Each row of the table is one of 12 crystals of three elements, with its maximum zone-centre phonon frequency without LO shift and minimum direct gap as obtained from PBE+U calculations in SIESTA 5.4.2.

```
crystal	structure	max. phonon at Γ, no LO shift (cm⁻¹)	minimum direct gap (eV)
TiSiO4	F-43m	1041.1	4.279
Ti2GeO6	C2	898.4	3.825
TiSiO4	Cmmm	829.4	1.397
ZrGeO4	Cmmm	751.6	1.034
MgTiO3	R3c	747.5	3.595
MgTiO3	cubic perovskite	645.0	2.199
LiCoO2	R-3m	589.4	2.577
NaCoO2	R-3m	585.4	2.496
CoAgO2	R-3m	575.5	1.377
NaAuO2	C2/m	544.2	1.299
HfNF	half-Heusler	531.5	4.065
ZrNF	half-Heusler	500.8	3.670
```

- The two ends of the minimum direct gap column are TiSiO4 (F-43m), whose value of 4.279 eV is the largest, and ZrGeO4, whose value of 1.034 eV is the smallest.
- For these crystals, the maximum zone-centre phonon frequency without LO shift does not follow the minimum direct gap in any clear way.
- A similar minimum direct gap does not mean a similar maximum zone-centre phonon frequency without LO shift here. The minimum direct gap is 1.397 eV for TiSiO4 (Cmmm) and 1.377 eV for CoAgO2, while the maximum zone-centre phonon frequency without LO shift is 829.4 cm⁻¹ and 575.5 cm⁻¹.